Calculated minimum direct gaps of crystals that contain arsenic

Calculations with r2SCAN+D3(BJ) in VASP supply the minimum direct gaps of the 7 crystals that contain arsenic gathered in the following table. The crystal structures had been relaxed with PBEsol before these calculations. Only the mean atomic mass was not calculated, since it follows directly from the formula.

```
crystal     structure  mean atomic mass (u)  minimum direct gap (eV)
Ga3InAs4         Amm2                    78                      0.4
Al3As2P          P3m1                    44                      2.7
GaAs         wurtzite                    72                      1.0
In2AsP          P-4m2                    84                      0.6
Al5As3P2           Cm                    42                      2.2
AlAs         wurtzite                    51                      2.3
Al2Ga2As3P         Cm                    56                      1.5
```

A larger minimum direct gap is, for the most part, accompanied by a lower mean atomic mass. Against this tendency, Al3As2P has a larger minimum direct gap than Al5As3P2 (2.7 eV against 2.2 eV) but a higher mean atomic mass (44 u against 42 u). With 2.7 eV, Al3As2P has the largest minimum direct gap in the table, and Ga3InAs4 has the smallest, at 0.4 eV.